The table below lists the formation energy, volume per atom and density of 14 crystals of space group C2/m that contain selenium, as calculated with PBE in VASP. The mean atomic mass is included for reference. It is determined by the formula, not by the calculations.

| crystal | formation energy (eV/atom) | mean atomic mass (u) | volume per atom (Å³) | density (g/cm³) |
|---|---|---|---|---|
| Sr4ScNbSe8 | -1.5158 | 80 | 29.39 | 4.521 |
| In3Au5Se4 | -0.0755 | 137 | 27.18 | 8.377 |
| Pb2Te2SeS | -0.0289 | 130 | 34.93 | 6.185 |
| Ni5Se8 | -0.2775 | 71 | 17.79 | 6.642 |
| TlBiSeO | -0.6278 | 127 | 24.44 | 8.633 |
| Sb4TeSeO4 | -0.8262 | 76 | 18.82 | 6.683 |
| MgPtSe2 | -0.6635 | 94 | 21.67 | 7.230 |
| MgAu2SnSe4 | -0.3485 | 107 | 24.32 | 7.279 |
| Zn6Se5S | -0.4085 | 68 | 18.94 | 5.984 |
| MgZn2Cd2Se5 | -0.5740 | 77 | 21.52 | 5.977 |
| Hf2Te2SeS | -1.1074 | 121 | 28.18 | 7.103 |
| Ba4ScNbSe8 | -1.6191 | 94 | 31.11 | 5.028 |
| Ga6SbPSe4 | -0.2678 | 74 | 21.05 | 5.829 |
| AuSbSe2 | -0.0701 | 119 | 23.88 | 8.288 |

A tendency is apparent: where the volume per atom is larger, the mean atomic mass is usually higher as well. One exception is Sr4ScNbSe8, compared with AuSbSe2. Although the volume per atom of Sr4ScNbSe8 is larger (29.39 Å³ against 23.88 Å³), its mean atomic mass (80 u) is lower than that of AuSbSe2 (119 u).